The entries of the following table give the densities of states near the Fermi level of 18 crystals of space group I4/mcm, as computed with r2SCAN in VASP. The geometries were taken from an earlier relaxation with PBEsol. The column for the mean atomic mass requires no calculation, as its values are determined by the chemical formula alone.

| crystal | DOS within 0.2 eV of the Fermi level (states/eV per atom) | mean atomic mass (u) |
|---|---|---|
| Ni2B | 0.57 | 42.73 |
| CuIr2 | 1.22 | 149.33 |
| PdSi2 | 0.34 | 54.20 |
| Zr2Fe | 0.84 | 79.43 |
| Zr2Ga | 0.85 | 84.06 |
| InP | 0.49 | 72.90 |
| Ta2Si | 0.50 | 129.99 |
| AuPb2 | 0.37 | 203.79 |
| PdPb2 | 0.47 | 173.61 |
| Zr2Ni | 0.91 | 80.38 |
| MnSn2 | 0.46 | 97.45 |
| FeSn2 | 0.43 | 97.75 |
| VSb2 | 0.69 | 98.15 |
| Mn2B | 0.78 | 40.23 |
| PtPb2 | 0.51 | 203.16 |
| FeBi2 | 0.64 | 157.93 |
| Co2Cu | 0.90 | 60.47 |
| PdGe2 | 0.38 | 83.89 |

The density of states near the Fermi level ranges from 0.34 states/eV per atom for PdSi2 to 1.22 states/eV per atom for CuIr2. Within this set, the mean atomic mass of a crystal gives little indication of its density of states near the Fermi level. For Zr2Ga and PdGe2, the mean atomic mass takes almost the same value (84.06 u and 83.89 u), whereas the density of states near the Fermi level clearly does not (0.85 states/eV per atom and 0.38 states/eV per atom). Averaged over the 3 crystals that contain zirconium, the density of states near the Fermi level is 0.87 states/eV per atom, compared with 0.58 states/eV per atom for the others.